Maximum shift of a host atom, defect formation energy, outward shift of the neighbours and density of states near the Fermi level in a set of silicon vacancies in crystals that contain germanium

All values in the table are calculated results: the maximum shift of a host atom, defect formation energy, outward shift of the neighbours and density of states near the Fermi level of 11 silicon vacancies in crystals that contain germanium, obtained with r2SCAN in the unnamed plane-wave code.

```
crystal,crystal structure,defect,max. shift of a host atom (Å),defect formation energy (eV),mean outward shift of neighbours (Å),DOS within 0.4 eV of the Fermi level (states/eV per atom)
Si6GeC5,Cm,"Si vacancy (site 4 of 6), cell of 35 atoms",1.24,4.6,0.220,0.17
Si4GeC3,Amm2,"Si vacancy (next to 4 C), cell of 47 atoms",0.41,3.2,0.378,0.17
W2MoSi5Ge,Cm,"Si vacancy (next to 1 Ge, 1 Mo, 4 Si and 4 W), cell of 26 atoms",0.12,2.7,0.000,0.35
W4Si7Ge,Amm2,"Si vacancy (site 4 of 5), cell of 35 atoms",0.17,2.5,-0.029,0.29
Si2Ge3Sn,P3m1,"Si vacancy (site 2 of 2), cell of 23 atoms",0.33,2.5,-0.063,0.18
W4Si5Ge3,Amm2,"Si vacancy (next to 1 Ge, 4 Si and 5 W), cell of 23 atoms",0.19,2.5,-0.034,0.31
Si5Ge3Sn6,Cm,"Si vacancy (next to 1 Ge and 3 Si), cell of 27 atoms",2.28,2.1,-0.557,0.22
SiGe,C2/c,"Si vacancy, cell of 31 atoms",1.12,2.0,-0.390,0.17
HfTiSi2Ge2,F222,"Si vacancy, cell of 35 atoms",0.09,1.9,-0.010,0.41
Si4Ge3Sn4C5,Pm,"Si vacancy (site 2 of 4), cell of 31 atoms",2.13,1.0,0.084,0.15
SnGeSiC,Pm,"Si vacancy (next to 4 Ge), cell of 23 atoms",1.62,0.6,-0.498,0.12
```

Of all the crystals in the table, the Si vacancy in Si5Ge3Sn6 has the largest maximum shift of a host atom (2.28 Å) and the Si vacancy in HfTiSi2Ge2 the smallest (0.09 Å). When we compare the density of states near the Fermi level with the maximum shift of a host atom, we see that a higher density of states near the Fermi level usually comes with a smaller maximum shift of a host atom. This does not hold for the Si vacancy in Si5Ge3Sn6 and the Si vacancy in Si6GeC5, though: the density of states near the Fermi level of the Si vacancy in Si5Ge3Sn6 is higher (0.22 states/eV per atom compared with 0.17 states/eV per atom), yet its maximum shift of a host atom is larger than that of the Si vacancy in Si6GeC5 (2.28 Å compared with 1.24 Å). We split the table into the 4 crystals that contain tin and the others. The mean maximum shift of a host atom is 1.59 Å for the first group and 0.48 Å for the second.